**Comparing mean nearest-neighbour distance, Young's modulus, density and transverse speed of sound among crystals that contain tungsten**

We begin with a table of 16 crystals that contain tungsten. It shows the mean nearest-neighbour distance, Young's modulus, density and transverse speed of sound of each crystal, calculated in UPET 0.3.1 with PET-OMat-S.

| crystal | structure | mean nearest-neighbour distance (Å) | Young's modulus (GPa) | density (g/cm³) | transverse speed of sound (km/s) |
|---|---|---|---|---|---|
| VWN2 | Pmma | 2.1321 | 562 | 11.4 | 4.481 |
| VCrW2N4 | P2/m | 2.1132 | 553 | 11.6 | 4.407 |
| MgWN2 | P6_3/mmc | 2.1433 | 462 | 9.9 | 4.401 |
| Ta2W4C3N3 | Cm | 2.2001 | 588 | 15.2 | 3.970 |
| WMoP2O10 | P4mm | 1.6352 | 175 | 4.9 | 3.753 |
| TaWMoP3 | R3 | 2.4806 | 322 | 10.2 | 3.568 |
| NbWC | P3m1 | 2.1515 | 312 | 11.9 | 3.185 |
| W5Mo2N7 | P-6m2 | 2.1878 | 355 | 13.9 | 3.097 |
| WP2 | P-6m2 | 2.2795 | 161 | 8.1 | 2.807 |
| ReW3 | P4/mmm | 2.7438 | 356 | 19.3 | 2.664 |
| CoW7 | Im-3m | 2.7273 | 318 | 17.9 | 2.611 |
| Na4WMoO8 | F-43m | 1.9775 | 72 | 4.2 | 2.604 |
| TaW2Mo | F-43m | 2.7762 | 279 | 16.2 | 2.547 |
| TaW7 | P-4m2 | 2.6266 | 308 | 18.3 | 2.531 |
| TiV3W8 | P-4m2 | 2.7628 | 196 | 13.6 | 2.314 |
| Zr2TaWN2 | P4mm | 2.2446 | 147 | 10.8 | 2.270 |

Of the crystals in the table, Ta2W4C3N3 has the highest Young's modulus, 588 GPa, and Na4WMoO8 has the lowest, 72 GPa. There is a general tendency for the Young's modulus to be higher where the transverse speed of sound is higher. Not every crystal fits this picture. For WMoP2O10 the transverse speed of sound is 3.753 km/s, which is higher than the 2.664 km/s of ReW3, but for ReW3 the Young's modulus is 356 GPa, and that of WMoP2O10, 175 GPa, is lower. The same kind of deviation appears for WP2 and TaW7. The transverse speed of sound is higher for WP2 (2.807 km/s) than for TaW7 (2.531 km/s), and yet WP2 has the lower Young's modulus, 161 GPa compared with 308 GPa. Of the crystals in the table, 6 contain nitrogen. Their mean Young's modulus is 444 GPa, whereas the remaining crystals have a mean of 250 GPa. A similar transverse speed of sound does not imply a similar Young's modulus, as CoW7 (2.611 km/s, 318 GPa) and Na4WMoO8 (2.604 km/s, 72 GPa) show.